Calculations with PBEsol in VASP supply the formation energy and volume per atom of the 8 crystals of space group Pnma gathered in the following table.

<table>
<tr><th>crystal</th><th>formation energy (eV/atom)</th><th>volume per atom (Å³)</th></tr>
<tr><td>BiBrO</td><td>−1.180</td><td>21.40</td></tr>
<tr><td>AlAu</td><td>−0.431</td><td>17.01</td></tr>
<tr><td>ZrIrSi</td><td>−1.182</td><td>15.80</td></tr>
<tr><td>Mg3AsN</td><td>−0.804</td><td>14.89</td></tr>
<tr><td>RhGe</td><td>−0.583</td><td>14.85</td></tr>
<tr><td>PbZrO3</td><td>−2.572</td><td>13.93</td></tr>
<tr><td>LaBO3</td><td>−3.183</td><td>12.10</td></tr>
<tr><td>YVO3</td><td>−3.058</td><td>10.93</td></tr>
</table>

A higher formation energy is, for the most part, accompanied by a larger volume per atom. For RhGe, the formation energy of −0.583 eV/atom exceeds the −1.180 eV/atom of BiBrO, yet its volume per atom is smaller, 14.85 Å³ against 21.40 Å³, contrary to the trend. Of the crystals listed, BiBrO has the largest volume per atom, 21.40 Å³, and YVO3 the smallest, 10.93 Å³.